## Calculated minimum direct gap, effective hole mass, mean nearest-neighbour distance and density of crystals that contain calcium

The table covers 6 crystals that contain calcium. Their minimum direct gap, effective hole mass, mean nearest-neighbour distance and density were obtained from calculations with SOGGA11 in VASP.

| crystal | minimum direct gap (eV) | hole mass (mₑ) | mean nearest-neighbour distance (Å) | density (g/cm³) |
|---|---|---|---|---|
| Ca2AuP (Heusler) | 0.4 | 0.09 | 3.1424 | 5.35 |
| CaTiO3 (I4/mcm) | 2.3 | 1.93 | 2.0641 | 3.90 |
| CaAlSbO (P6_3mc) | 1.6 | 0.28 | 2.1625 | 3.74 |
| CaAlPO (P6_3mc) | 3.0 | 0.40 | 2.0636 | 2.60 |
| CaAlBiO (P6_3mc) | 1.0 | 0.18 | 2.1824 | 5.13 |
| CaAlAsO (P6_3mc) | 2.6 | 0.32 | 2.0904 | 3.39 |

In the table, CaAlPO has the lowest density, 2.60 g/cm³, and Ca2AuP the highest, 5.35 g/cm³. A higher density mostly goes with a smaller minimum direct gap.

CaTiO3 has a higher density than CaAlSbO, 3.90 g/cm³ against 3.74 g/cm³, but a larger minimum direct gap, 2.3 eV against 1.6 eV. This runs against the trend. Within one group, the density rises with each heavier member of the series CaAlPO 2.60 g/cm³, CaAlAsO 3.39 g/cm³, CaAlSbO 3.74 g/cm³, CaAlBiO 5.13 g/cm³. Whether every crystal here can be synthesised is not established by the calculations, and some are purely hypothetical.